# Band gaps of crystals that contain tellurium

This table lists the band gaps of 10 crystals that contain tellurium, which I calculated with PBE0 in VASP. The structures used here had already been relaxed with PBEsol. The mean atomic mass is not a result of the calculations. It follows directly from each formula.

| crystal | band gap (eV) | mean atomic mass (u) |
|---|---|---|
| HgTe (wurtzite) | 0.6 | 164 |
| BaAgTeF (P4/nmm) | 3.2 | 98 |
| Na4TeO5 (P-1) | 4.5 | 30 |
| GePb4Te4Se (R3m) | 1.3 | 149 |
| ZnCd3Te4 (P-43m) | 2.4 | 114 |
| Zn2HgTeSe2 (P3m1) | 1.6 | 103 |
| In2Te5 (I4/m) | 2.1 | 124 |
| Zn3Cd2HgTe3Se3 (P31m) | 1.3 | 103 |
| Zn3Hg3Te5Se (P31m) | 1.3 | 126 |
| Zn4TeS3 (Cm) | 2.6 | 61 |

The band gap ranges from 0.6 eV for HgTe up to 4.5 eV for Na4TeO5. On the whole, a larger band gap goes with a lower mean atomic mass in this table. In2Te5 has a larger band gap than Zn3Cd2HgTe3Se3 (2.1 eV against 1.3 eV), yet its mean atomic mass is higher (124 u against 103 u).